We now look at 8 crystals of three elements. Their mean nearest-neighbour distance, formation energy and minimum direct gap, as given below, come from r2SCAN calculations carried out in VASP. The mean atomic mass is not a calculated result. It follows directly from the chemical formula.

| crystal | structure | mean nearest-neighbour distance (Å) | formation energy (eV/atom) | mean atomic mass (u) | minimum direct gap (eV) |
|---|---|---|---|---|---|
| SiGeO4 | Fmmm | 1.6421 | −2.34 | 27.45 | 4.86 |
| LiCu7O4 | C2/m | 1.8318 | −0.69 | 42.98 | 1.11 |
| Zn3CdO4 | I-42m | 2.0042 | −1.52 | 46.57 | 0.69 |
| MgZnO2 | P-6m2 | 2.0044 | −2.29 | 30.42 | 2.55 |
| AlBiO3 | Imma | 2.0145 | −2.29 | 56.79 | 2.24 |
| YScN2 | C2/m | 2.3017 | −2.06 | 40.47 | 1.03 |
| GaInAs2 | P3m1 | 2.5067 | −0.38 | 83.60 | 0.16 |
| NaSrP | half-Heusler | 3.0462 | −0.97 | 47.19 | 2.17 |

Crystals with a larger minimum direct gap mostly have a lower formation energy, although this is a tendency rather than a strict rule. An exception appears with LiCu7O4 and Zn3CdO4. The formation energy of LiCu7O4 is higher (−0.69 eV/atom, against −1.52 eV/atom for Zn3CdO4), even though LiCu7O4 has the larger minimum direct gap (1.11 eV, against 0.69 eV). For the minimum direct gap, the two extremes are SiGeO4, at 4.86 eV, and GaInAs2, at 0.16 eV.